**Results for crystals that contain rubidium: band gaps**

The table lists the band gaps of 11 crystals that contain rubidium, which we calculate with HSEsol in VASP. The structures come from a prior relaxation with PBEsol. We compute the mean atomic mass from the formula rather than from the simulations.

| crystal | structure | band gap (eV) | mean atomic mass (u) |
|---|---|---|---|
| RbAuTe2 | P6_3/mmc | 0.000 | 134.41 |
| RbAuI3 | C2/m | 0.817 | 132.63 |
| Rb2Au2IBr5 | P1 | 0.687 | 109.13 |
| RbLaSe2 | R-3m | 2.941 | 95.58 |
| Rb2IBr | P4/mmm | 4.977 | 94.44 |
| RbLaS2 | R-3m | 3.390 | 72.12 |
| RbLaO2 | R-3m | 4.752 | 64.09 |
| Rb3Ta3B2O12 | P-62m | 4.015 | 50.64 |
| RbZnF3 | cubic perovskite | 6.106 | 41.57 |
| RbMgF3 | cubic perovskite | 9.410 | 33.35 |
| RbKNiF6 | F-43m | 4.343 | 33.03 |

In most cases a higher mean atomic mass comes with a smaller band gap. A comparison of Rb2IBr and Rb3Ta3B2O12 runs against this tendency. Rb2IBr has the higher mean atomic mass of the two (94.44 u against 50.64 u), while its band gap (4.977 eV) is larger than that of Rb3Ta3B2O12 (4.015 eV). The band gap is largest for RbMgF3, at 9.410 eV, and smallest for RbAuTe2, at 0.000 eV.